# Calculated band gaps of crystals of three elements

We calculate the band gaps of 9 crystals of three elements with revPBE, using ABINIT, and collect the results in the table below. The structures come from an earlier relaxation with PBE+D3(BJ), not with the method used here. The formula alone fixes the mean atomic mass, so this column does not come from the calculations.

| crystal | mean atomic mass (u) | band gap (eV) |
|---|---|---|
| AlHO2 (Pmn2_1) | 15 | 6.1 |
| AlHO2 (Pnma) | 15 | 6.0 |
| AlHO2 (Cmc2_1) | 15 | 5.7 |
| KNbCl6 (P2_1) | 43 | 2.2 |
| KNbCl6 (F-43m) | 43 | 2.1 |
| KNbCl6 (I-4m2) | 43 | 2.1 |
| BiSeCl (Pnma) | 108 | 1.7 |
| WMoS4 (Pm) | 68 | 0.9 |
| TaMoS4 (P-6m2) | 68 | 0.0 |

The band gap ranges from 0.0 eV for TaMoS4 up to 6.1 eV for AlHO2 (Pmn2_1). The mean atomic mass and the band gap mostly move in opposite directions: where the mean atomic mass is higher, the band gap is usually smaller. Compare BiSeCl and TaMoS4: the mean atomic mass is 108 u for BiSeCl and 68 u for TaMoS4, while the band gap is 1.7 eV and 0.0 eV. So BiSeCl has the higher mean atomic mass but a larger band gap. The mean band gap is 5.9 eV for the 3 crystals that contain oxygen and 1.5 eV for the rest.